Volume per atom and formation energy in a set of crystals of space group R-3m that contain selenium

Below are 11 crystals of space group R-3m that contain selenium. Their volume per atom and formation energy come from MACE-MPA-0 calculations carried out in MACE. Only the mean atomic mass is taken from the formula. The other values are calculated.

```
crystal,volume per atom (Å³),formation energy (eV/atom),mean atomic mass (u)
Sn5Te2Se3,29.564,-0.38,109
Cd2TeSe,26.280,-0.38,108
NaVSe2,21.522,-0.87,58
Sn2Pb3Se5,29.149,-0.52,125
CdSnSe2,25.784,-0.46,97
Pb5Te4Se,34.332,-0.46,163
Rh3Pb2Se2,20.627,-0.33,126
Ag2PSe,19.310,0.22,81
Ge5Te2Se3,24.298,-0.17,86
Pb5Te2Se3,32.237,-0.51,153
Sn2SeO3,17.635,-1.27,61
```

Comparing any two crystals, the one with the higher mean atomic mass usually has the larger volume per atom too. For Rh3Pb2Se2 and Cd2TeSe, the mean atomic mass is 126 u and 108 u, and the volume per atom is 20.627 Å³ and 26.280 Å³. Here the crystal with the higher mean atomic mass has the smaller volume per atom, against the tendency. Sn2Pb3Se5 and Rh3Pb2Se2 show that a similar mean atomic mass need not mean a similar volume per atom. The mean atomic masses are 125 u and 126 u, the volumes per atom 29.149 Å³ and 20.627 Å³.